The table below lists ionisation energy, band gap and electron affinity for 9 films with (10-10) faces. All values were calculated with r2SCAN+rVV10 in VASP. Structures were not relaxed in these runs. They had been relaxed earlier with PBEsol.

| crystal | crystal structure | film | ionisation energy (eV) | band gap (eV) | electron affinity (eV) |
|---|---|---|---|---|---|
| LiBr(10-10) | wurtzite | 3.6 Å | 7.5 | 6.086 | 1.45 |
| MgO(10-10) | wurtzite | 14.3 Å | 5.7 | 3.444 | 2.25 |
| AlN(10-10) | wurtzite | 13.5 Å | 5.9 | 3.175 | 2.73 |
| SnC(10-10) | wurtzite | 15.4 Å, H-capped | 4.6 | 1.751 | 2.85 |
| Ge(10-10) | P6_3/mmc | 3.5 Å, H-capped | 5.0 | 1.706 | 3.27 |
| ScGaO3(10-10) | P6_3/mmc | 11.4 Å | 5.1 | 1.761 | 3.34 |
| GaN(10-10) | wurtzite | 8.3 Å | 5.9 | 1.930 | 3.96 |
| InN(10-10) | wurtzite | 6.1 Å | 5.3 | 0.760 | 4.55 |
| SiC(10-10) | NiAs type | 5.0 Å | 6.0 | 0.252 | 5.74 |

In most cases, a larger band gap goes with a smaller electron affinity. GaN(10-10) and SnC(10-10) do not fit. With 1.930 eV against 1.751 eV, GaN(10-10) has the larger band gap. Its electron affinity, 3.96 eV, is nonetheless larger than that of SnC(10-10), 2.85 eV. The band gap of LiBr(10-10) is the largest in the set (6.086 eV). The band gap of SiC(10-10) is the smallest (0.252 eV).